### Comparing crystals that contain indium by longitudinal speed of sound and estimated Vickers hardness

For 13 crystals that contain indium, the table gives the longitudinal speed of sound and estimated Vickers hardness as calculated with PBEsol. The calculations were run in VASP.

```
crystal            longitudinal speed of sound (km/s)  estimated Vickers hardness (GPa)
InAlSb2 (I-42d)                                   4.0                               3.7
Ga2In3P5 (Imm2)                                   5.2                               5.9
In3SbAsP (P3m1)                                   4.0                               3.6
Al2In2AsP3 (Pm)                                   5.5                               5.5
Ga2InAs3 (P3m1)                                   4.5                               5.2
In3P2N (P3m1)                                     4.7                               4.7
Al2InAsN2 (I-4m2)                                 6.2                               7.3
In5Sb2As3 (I-4m2)                                 3.8                               3.5
In3SbAsP (Pm)                                     4.0                               3.8
Ga3In2N5 (R3m)                                    6.3                              11.1
AlGa3In2N6 (P31m)                                 6.8                              12.9
In4SbAs3 (Pmm2)                                   3.9                               3.6
AlInAsP (Pmm2)                                    5.2                               5.3
```

At 6.8 km/s, the longitudinal speed of sound of AlGa3In2N6 is the highest in this set, while In5Sb2As3 has the lowest longitudinal speed of sound, 3.8 km/s. As a general tendency, the longitudinal speed of sound and the estimated Vickers hardness rise together: crystals whose longitudinal speed of sound is higher usually have a higher estimated Vickers hardness. One exception is Al2In2AsP3 compared with Ga2In3P5: its longitudinal speed of sound is higher, 5.5 km/s against 5.2 km/s, but its estimated Vickers hardness of 5.5 GPa is lower than the 5.9 GPa of Ga2In3P5. A similar longitudinal speed of sound does not mean a similar estimated Vickers hardness here. The longitudinal speed of sound is 6.2 km/s for Al2InAsN2 and 6.3 km/s for Ga3In2N5, while the estimated Vickers hardness is 7.3 GPa and 11.1 GPa.